## Crystals of space group C2/m: maximum atomic spin moment, volume per atom and effective hole mass

The table lists the maximum atomic spin moment, volume per atom and effective hole mass of 6 crystals of space group C2/m, calculated with PBEsol in Quantum ESPRESSO.

```
crystal    max. spin moment of an atom (μB)  volume per atom (Å³)  hole mass (mₑ)
LiFeS2O8                              3.791                  11.5             1.7
NaCrO2                                2.309                  10.0             2.3
Cr2CuAgO4                             2.363                  11.2             1.2
LiCrO2                                2.231                   8.5             2.2
CrAuO2                                2.260                  11.6             0.7
LiCrS2                                2.487                  14.9             1.5
```

In general, a larger effective hole mass goes with a smaller volume per atom in this table, although the relation does not hold for every pair. An exception to this tendency is LiFeS2O8: its effective hole mass is larger than that of Cr2CuAgO4 (1.7 mₑ against 1.2 mₑ), yet its volume per atom is larger (11.5 Å³ against 11.2 Å³). The largest effective hole mass in the table is found for NaCrO2 (2.3 mₑ), the smallest for CrAuO2 (0.7 mₑ).